Crystals of three elements, calculated density of states near the Fermi level, Drude plasma energy and c-axis product of resistivity and mean free path

We calculated the density of states near the Fermi level, Drude plasma energy and c-axis product of resistivity and mean free path of 11 crystals of three elements with r2SCAN, using the unnamed code. The results are collected in the table.

| crystal | structure | DOS within 0.2 eV of the Fermi level (states/eV per atom) | Drude plasma energy (eV) | c-axis product of resistivity and mean free path (×10⁻¹⁶ Ω m²) |
|---|---|---|---|---|
| MoSi2C3 | P3m1 | 0.22 | 2.476 | 122.6 |
| LiAgGe | P6_3/mmc | 0.30 | 6.508 | 9.0 |
| TaAl3Ru2 | P4mm | 0.33 | 2.896 | 46.2 |
| SrPdGe3 | I4mm | 0.36 | 5.246 | 21.1 |
| LaCo2B2 | I4/mmm | 0.40 | 3.811 | 12.3 |
| TaAl3Cu2 | P4mm | 0.43 | 5.773 | 12.8 |
| NbSiC | P4/nmm | 0.44 | 8.347 | 3.9 |
| In2CuIr | P4/mmm | 0.51 | 4.841 | 15.1 |
| ScHfSb | P4/nmm | 0.77 | 3.407 | 37.9 |
| TiAl4Cu | I4/mmm | 0.81 | 4.472 | 7.1 |
| TiGa2Ag | P3m1 | 0.84 | 3.490 | 20.9 |

At the top of the range for Drude plasma energy was NbSiC with 8.347 eV. At the bottom was MoSi2C3 with 2.476 eV. The Drude plasma energy and the c-axis product of resistivity and mean free path mostly moved in opposite directions: where the Drude plasma energy was higher, the c-axis product of resistivity and mean free path was usually smaller. The trend did not hold for SrPdGe3 and LaCo2B2: SrPdGe3 had the higher Drude plasma energy (5.246 eV, against 3.811 eV for LaCo2B2), but its c-axis product of resistivity and mean free path, 21.1 ×10⁻¹⁶ Ω m², was larger than that of LaCo2B2, 12.3 ×10⁻¹⁶ Ω m².